Calculated volume per atom and density of 12 crystals of two elements (optB86b-vdW, VASP 6.6.1). Mean atomic masses follow from the formulas, not from the calculations.

```
crystal               mean atomic mass (u)  volume per atom (Å³)  density (g/cm³)
BN (R3m)                                12                   8.8             2.35
BN (P6_3/mmc)                           12                   8.8             2.34
GeH (P-3m1)                             37                  17.6             3.47
BaO2 (I4/mmm)                           56                  16.8             5.58
AlRu (CsCl type)                        64                  13.4             7.95
CdO (rock salt)                         64                  13.3             8.03
SnO (P4/nmm)                            67                  17.6             6.34
GeSe (R3m)                              76                  23.0             5.47
MgI2 (CdI2 type)                        93                  34.1             4.51
HgS (zinc blende)                      116                  26.3             7.34
In2Au (antifluorite)                   142                  24.4             9.69
HgTe (zinc blende)                     164                  35.7             7.63
```

On the whole, the volume per atom is larger where the mean atomic mass is higher. AlRu is an exception: its mean atomic mass is higher than that of GeH (64 u against 37 u), yet its volume per atom is smaller (13.4 Å³ against 17.6 Å³).